Crystals that contain boron and their calculated density and mean nearest-neighbour distance

For 9 crystals that contain boron, the table gives the density and mean nearest-neighbour distance as obtained from GFN1-xTB calculations carried out with tblite. The mean atomic mass is simply obtained from the formula, whereas the other values come from the calculations.

| crystal | mean atomic mass (u) | density (g/cm³) | mean nearest-neighbour distance (Å) |
|---|---|---|---|
| GaIn2BN4 (Cm) | 45.8 | 5.81 | 1.8303 |
| GaB3As4 (Pmm2) | 50.2 | 5.40 | 2.1179 |
| AlB7As8 (P-6m2) | 43.9 | 4.20 | 1.9678 |
| B4As2PN (Pmm2) | 29.8 | 3.42 | 1.7405 |
| B6As2PN3 (Cm) | 24.0 | 4.30 | 1.6988 |
| Al2InBP4 (P3m1) | 37.9 | 3.10 | 2.2820 |
| GaB3As4 (P-43m) | 50.2 | 5.32 | 2.1478 |
| AlB4As5 (R3m) | 44.5 | 5.06 | 2.0801 |
| B7AsN6 (I-4m2) | 16.8 | 3.94 | 1.6271 |

- The highest density in the table belongs to GaIn2BN4 (5.81 g/cm³), the lowest to Al2InBP4 (3.10 g/cm³).
- There is a general tendency in the table for the density to be higher when the mean atomic mass is higher.
- Al2InBP4 and B6As2PN3 go against this trend. Al2InBP4 has the higher mean atomic mass of the two (37.9 u against 24.0 u), yet its density, 3.10 g/cm³, is lower than that of B6As2PN3, 4.30 g/cm³.
- The volume per atom of Al2InBP4 is 20.3 Å³, while that of B6As2PN3 is 9.3 Å³. This difference is why Al2InBP4 ends up less dense than B6As2PN3, despite its heavier atoms, since density is the mean atomic mass divided by the volume per atom.
- If we separate the 3 crystals that contain gallium from the others, their mean density is 5.51 g/cm³ against 4.00 g/cm³.